### Density of states near the Fermi level, density and volume per atom of crystals of space group P-3m1: calculated values

We calculated the density of states near the Fermi level, density and volume per atom of 11 crystals of space group P-3m1 using PBEsol as implemented in Quantum ESPRESSO. The table below collects the values. The average atomic mass came from the formula alone, not from the calculations.

```
crystal    DOS within 0.2 eV of the Fermi level (states/eV per atom)  density (g/cm³)  mean atomic mass (u)  volume per atom (Å³)
Zr4Sn2CN                                                       0.406             7.58                 78.54                  17.2
Al6CuPt2                                                       0.339             6.84                 68.40                  16.6
Ti4Sn2CN                                                       0.596             6.59                 56.86                  14.3
Al2PbC2                                                        0.222             6.70                 57.04                  14.1
TiNbAlC                                                        0.302             5.34                 44.94                  14.0
ZnCu2SnO4                                                      0.587             5.98                 46.90                  13.0
Ti3Nb3C4                                                       0.431             6.24                 47.04                  12.5
Ti3AsO2                                                        0.800             5.95                 41.75                  11.6
TiNb2CN2                                                       0.417             7.36                 45.62                  10.3
SrHfB2C2                                                       0.164             8.48                 51.96                  10.2
TiMo2CN2                                                       0.484             7.95                 46.63                   9.7
```

Broadly, the crystals with the higher mean atomic masses were also those with the larger volumes per atom. One exception was SrHfB2C2 compared with TiNbAlC. Its mean atomic mass was higher, at 51.96 u versus 44.94 u, but its volume per atom, at 10.2 Å³, was smaller than the 14.0 Å³ of TiNbAlC. The largest volume per atom belonged to Zr4Sn2CN (17.2 Å³), the smallest to TiMo2CN2 (9.7 Å³).